Volume per atom and bulk modulus for crystals of space group R-3m: calculated values

The table below gives the volume per atom and bulk modulus of 12 crystals of space group R-3m, as calculated with GFN1-xTB in tblite 0.8.0.

| crystal | volume per atom (Å³) | bulk modulus (GPa) |
|---|---|---|
| InP | 27.67 | 50.45 |
| GeSn4 | 31.83 | 60.00 |
| ZnPb6Se7 | 25.47 | 70.69 |
| Al2AsP | 16.79 | 88.45 |
| GeC | 12.92 | 146.23 |
| C | 8.61 | 180.69 |
| HfSi5N8 | 9.41 | 223.28 |
| HfTi4N5 | 9.37 | 224.06 |
| Si5SnN8 | 9.28 | 230.03 |
| Ti3V2CN4 | 8.46 | 232.25 |
| Ti5C2N3 | 9.47 | 246.63 |
| Ti4VC5 | 9.43 | 263.56 |

The bulk modulus and the volume per atom broadly run in opposite directions: the crystals with a higher bulk modulus mostly have a smaller volume per atom. This does not hold for Ti5C2N3 and C. The bulk modulus of Ti5C2N3 is higher (246.63 GPa against 180.69 GPa), but its volume per atom is larger, at 9.47 Å³ against 8.61 Å³.